### Crystals of space group Cm that contain phosphorus: band gaps

For 13 crystals of space group Cm that contain phosphorus, the following table gives the band gaps as calculated with PBEsol in SIESTA. All calculations start from crystal structures relaxed with PBE. The mean atomic mass is included for reference and follows from the formula alone.

| crystal | mean atomic mass (u) | band gap (eV) |
|---|---|---|
| Ga2B3P2N3 | 28 | 1.02 |
| Al2AsP | 40 | 1.40 |
| AlGa5P6 | 47 | 1.56 |
| Al6SbAs3P2 | 48 | 1.19 |
| Al2GaIn2P5 | 51 | 1.49 |
| Mn2PBr | 55 | 0.00 |
| Ga3InP4 | 56 | 0.88 |
| ZnFePBr | 58 | 0.00 |
| GaInP2 | 62 | 0.73 |
| Ga3As2P | 65 | 0.63 |
| Ga6SbAs3PN | 67 | 0.00 |
| In4As2PN | 82 | 0.00 |
| In2AsP | 84 | 0.00 |

Taking the 4 crystals that contain aluminium on their own, their band gap averages 1.41 eV. For the remaining crystals the mean is 0.36 eV. On the whole, crystals with a larger band gap have a lower mean atomic mass, though not every pair follows this. Al2GaIn2P5 goes against this: its band gap is larger than that of Ga2B3P2N3 (1.49 eV against 1.02 eV), yet its mean atomic mass is higher (51 u against 28 u). GaInP2 and Mn2PBr also go against the trend: GaInP2 has the larger band gap (0.73 eV against 0.00 eV), yet its mean atomic mass of 62 u is higher than the 55 u of Mn2PBr.